# Computed values of maximum atomic spin moment and gap between filled and empty levels for point defects in crystals that contain oxygen

Calculations with PBE in VASP yield the maximum atomic spin moment and gap between filled and empty levels of 8 point defects in crystals that contain oxygen, which the table collects. The geometries come from an earlier relaxation with PBEsol.

\begin{tabular}{lrrrr}
\hline
crystal & crystal structure & defect & max. spin moment of an atom (μB) & gap between filled and empty levels (eV) \\
\hline
Al2O3 & C2/m & Al vacancy (6-fold site), cell of 29 atoms & 0.435 & 0.000 \\
TiSiO4 & P2 & Nb-doped, cell of 36 atoms & 0.444 & 0.199 \\
SiO2 & I-4m2 & 20\% Bi & 0.189 & 0.292 \\
ZrTiO4 & I-4m2 & Bi-doped, −1\% biaxial strain in the (001) plane, cell of 30 atoms & 0.182 & 0.133 \\
WMoO6 & P4mm & W vacancy, cell of 31 atoms & 1.609 & 0.000 \\
Mg2Ti3O8 & P6\_3mc & Mg vacancy (6-fold site), cell of 25 atoms & 0.176 & 0.000 \\
TiO2 & Pbcn & Ti vacancy, cell of 23 atoms & 0.554 & 0.000 \\
ZrHf3O8 & P-42m & Hf vacancy (site 2 of 2), cell of 23 atoms & 0.560 & 0.245 \\
\hline
\end{tabular}

The table shows no clear relation between gap between filled and empty levels and maximum atomic spin moment.